This table covers 11 films that contain molybdenum. It shows the density of states near the Fermi level and work function of each. The values were computed with LDA, using Quantum ESPRESSO 7.5.

```
crystal        crystal structure                    film  DOS within 0.2 eV of the Fermi level (states/eV per atom)  work function (eV)
WMoN2(11-20)            P6_3/mmc                   5.6 Å                                                      0.547               4.572
WMo2C3(11-20)              P-6m2                   5.8 Å                                                      0.572               4.699
AgMo(110)                      –  9 Å, Ag at the surface                                                      0.598               4.938
Mo2N(10-11)                 R-3m                   7.3 Å                                                      0.638               4.271
W2Mo(10-10)                P-3m1                  11.5 Å                                                      0.664               4.591
MoP(11-20)               WC type                   6.4 Å                                                      0.748               4.808
Ti3MoN2(100)                Imm2                   8.2 Å                                                      0.752               3.865
TaMo4(010)                  Fmmm                   6.7 Å                                                      1.024               4.995
WMo4(110)                   I4/m                   4.9 Å                                                      1.049               4.204
WMo(100)                    Cmmm                   6.3 Å                                                      1.252               4.333
TiMo(010)                   Cmme                   4.5 Å                                                      1.723               4.804
```

No clear link between the density of states near the Fermi level and the work function appears in this table. The density of states near the Fermi level ranges from 0.547 states/eV per atom to 1.723 states/eV per atom. The low end is WMoN2(11-20). The high end is TiMo(010).